## Calculated surface energy, density of states near the Fermi level and band gap for films with (11-20) faces

In this example, Quantum ESPRESSO and LDA were used to calculate the surface energy, density of states near the Fermi level and band gap for 14 films with (11-20) faces, and the results are collected in the table below.

```
crystal,crystal structure,film,surface energy (J/m²),DOS within 0.2 eV of the Fermi level (states/eV per atom),band gap (eV)
TaNbC2(11-20),P-6m2,3.7 Å,2.53,0.308,0.0
ZnCu3(11-20),R-3m,6.4 Å,1.89,0.373,0.0
Al5Ni2Cu2Pt(11-20),P3m1,6.0 Å,1.72,0.460,0.0
RuWN2(11-20),P3m1,4.2 Å,1.91,0.476,0.0
CoPdO2(11-20),R-3m,8.4 Å,2.06,0.505,0.0
Ti3NbN4(11-20),R-3m,6.0 Å,3.11,0.539,0.0
VMoN2(11-20),P6_3/mmc,6.9 Å,3.14,0.609,0.0
HfTiN2(11-20),P-6m2,4.5 Å,3.14,0.668,0.0
ZrMoCN(11-20),P3m1,6.0 Å,3.03,0.690,0.0
V2CO(11-20),R-3m,4.4 Å,2.94,0.807,0.0
TiMoN2(11-20),P-6m2,4.3 Å,2.75,0.868,0.0
IrMo(11-20),WC type,6.8 Å,3.61,1.131,0.0
CoIrRu(11-20),P3m1,6.6 Å,3.30,1.383,0.0
NiPt(11-20),R-3m,5.3 Å,2.63,1.828,0.0
```

As a general pattern, the surface energy tends to be higher where the density of states near the Fermi level is higher. Some crystals may not follow it. Not every pair follows it. Compare NiPt(11-20) and VMoN2(11-20): the density of states near the Fermi level of NiPt(11-20) is 1.828 states/eV per atom, that of VMoN2(11-20) is 0.609 states/eV per atom, but for the surface energy we find 2.63 J/m² for NiPt(11-20) and 3.14 J/m² for VMoN2(11-20), so the surface energy of NiPt(11-20) is lower. Likewise, comparing TiMoN2(11-20) and Ti3NbN4(11-20) shows that the tendency does not always hold. The density of states near the Fermi level is higher for TiMoN2(11-20) (0.868 states/eV per atom) than for Ti3NbN4(11-20) (0.539 states/eV per atom), but the surface energy is lower for TiMoN2(11-20) (2.75 J/m²) than for Ti3NbN4(11-20) (3.11 J/m²). Of the crystals listed, 4 contain molybdenum. Their mean surface energy is 3.13 J/m², while the others have a mean of 2.52 J/m². Among these crystals, IrMo(11-20) has the highest surface energy (3.61 J/m²). The lowest value, 1.72 J/m², is found for Al5Ni2Cu2Pt(11-20).